This table gives calculated elastic constant C44, maximum zone-centre phonon frequency without LO shift and elastic constant C11 of 19 crystals of three elements. The calculations were done with PBEsol in VASP 6.6.1.

<table>
<tr><th>crystal</th><th>C44 (GPa)</th><th>max. phonon at Γ, no LO shift (cm⁻¹)</th><th>C11 (GPa)</th></tr>
<tr><td>MgCdTe2 (I-42d)</td><td>17.7</td><td>256.27</td><td>49</td></tr>
<tr><td>AlGa3Bi4 (P-43m)</td><td>27.3</td><td>275.05</td><td>62</td></tr>
<tr><td>Ga2SbAs (R3m)</td><td>31.3</td><td>249.81</td><td>109</td></tr>
<tr><td>SrWO4 (I4_1/a)</td><td>31.2</td><td>912.08</td><td>120</td></tr>
<tr><td>Li3NbO8 (I-42m)</td><td>16.4</td><td>912.76</td><td>149</td></tr>
<tr><td>LuPd2Sn (Heusler)</td><td>48.7</td><td>137.50</td><td>155</td></tr>
<tr><td>CoCuSn2 (P-3m1)</td><td>70.7</td><td>249.01</td><td>162</td></tr>
<tr><td>ZrAl2Ru (F-43m)</td><td>95.2</td><td>342.46</td><td>173</td></tr>
<tr><td>HfGeSe (P4/nmm)</td><td>85.2</td><td>219.77</td><td>210</td></tr>
<tr><td>HfNiSn (half-Heusler)</td><td>78.8</td><td>230.44</td><td>264</td></tr>
<tr><td>CoCuO2 (R-3m)</td><td>38.3</td><td>688.62</td><td>291</td></tr>
<tr><td>SnPbO3 (cubic perovskite)</td><td>79.3</td><td>677.26</td><td>294</td></tr>
<tr><td>AlRu2W (Heusler)</td><td>127.7</td><td>315.04</td><td>300</td></tr>
<tr><td>LiGaO2 (P4/mmm)</td><td>139.7</td><td>677.91</td><td>316</td></tr>
<tr><td>KTaO2 (P6_3/mmc)</td><td>76.6</td><td>637.45</td><td>347</td></tr>
<tr><td>Al2CO (R-3m)</td><td>108.2</td><td>759.28</td><td>388</td></tr>
<tr><td>Nb2RuC (P6_3/mmc)</td><td>61.7</td><td>649.33</td><td>392</td></tr>
<tr><td>ZrTi2C3 (I4/mmm)</td><td>159.5</td><td>669.57</td><td>477</td></tr>
<tr><td>Ta2WN3 (P-6)</td><td>162.8</td><td>670.03</td><td>485</td></tr>
</table>

Most crystals with a higher elastic constant C44 also have a higher elastic constant C11, with some exceptions. ZrAl2Ru and Nb2RuC go against this. ZrAl2Ru has the higher elastic constant C44 (95.2 GPa against 61.7 GPa), yet its elastic constant C11, 173 GPa, is lower than that of Nb2RuC, 392 GPa. A further case is CoCuSn2 against CoCuO2. Although CoCuSn2 has the higher elastic constant C44 (70.7 GPa versus 38.3 GPa), its elastic constant C11 is lower, at 162 GPa compared with 291 GPa for CoCuO2.